# Table of c-axis lattice thermal conductivity at 300 K, band gap and Debye temperature for crystals of three elements

The c-axis lattice thermal conductivity at 300 K, band gap and Debye temperature of 6 crystals of three elements were calculated with PBEsol. The program was VASP 6.6.1. The results are in the table.

| crystal | c-axis lattice thermal conductivity at 300 K (W/(m K)) | band gap (eV) | elastic Debye temperature (K) |
|---|---|---|---|
| Hg3TeS2 (I-4m2) | 0 | 0.000 | 145 |
| TlBiS2 (R-3m) | 1 | 0.161 | 202 |
| RbInTe2 (I4/mcm) | 2 | 1.021 | 142 |
| Al4SbAs3 (I-42m) | 34 | 1.023 | 349 |
| Al4As3P (R3m) | 35 | 1.266 | 409 |
| LaScO3 (P-6m2) | 12 | 1.468 | 379 |

Al4As3P has the highest Debye temperature in the table, 409 K. The lowest Debye temperature belongs to RbInTe2, with 142 K. Crystals with a higher Debye temperature mostly have a higher c-axis lattice thermal conductivity at 300 K as well. The trend has exceptions. One is Hg3TeS2. Its Debye temperature is 145 K, above the 142 K of RbInTe2. But its c-axis lattice thermal conductivity at 300 K, 0 W/(m K), is lower than the 2 W/(m K) of RbInTe2.